Calculated work function, surface energy and mean nearest-neighbour distance of films with (010) faces that contain tungsten

For this exercise we took 11 films with (010) faces that contain tungsten and calculated their work function, surface energy and mean nearest-neighbour distance with r2SCAN, using the unnamed code. The results are in the table.

| crystal | crystal structure | film | work function (eV) | surface energy (J/m²) | mean nearest-neighbour distance (Å) |
|---|---|---|---|---|---|
| VW3(010) | Cmmm | 6.7 Å | 5.0 | 3.5 | 2.651 |
| W3Mo(010) | Cmmm | 9.0 Å | 4.8 | 3.4 | 2.673 |
| TaWMo2(010) | Cmm2 | 4.6 Å | 4.6 | 3.0 | 2.572 |
| WSiGe(010) | Pmmn | 12.1 Å | 4.6 | 2.1 | 2.592 |
| WMo(010) | Imma | 8.9 Å | 4.7 | 3.3 | 2.667 |
| WP2(010) | C2/m | 6.3 Å | 4.9 | 1.9 | 2.379 |
| TiW7(010) | Cmmm | 4.5 Å | 4.7 | 3.3 | 2.598 |
| W3Mo2(010) | Fmmm | 8.9 Å | 4.8 | 3.3 | 2.672 |
| TiW(010) | Cmmm | 9.0 Å | 4.7 | 2.6 | 2.666 |
| W3MoSi8(010) | Cmmm | 11.8 Å | 4.6 | 2.6 | 2.543 |
| TaWSi4(010) | Cmmm | 15.9 Å | 4.3 | 2.3 | 2.571 |

When we sorted the crystals by surface energy, the mean nearest-neighbour distance mostly rose along with it: where the surface energy was higher, the mean nearest-neighbour distance was usually larger too. Not all crystals followed this. Compared with W3Mo2(010), VW3(010) had a higher surface energy, 3.5 J/m² against 3.3 J/m², and still a smaller mean nearest-neighbour distance, 2.651 Å against 2.672 Å.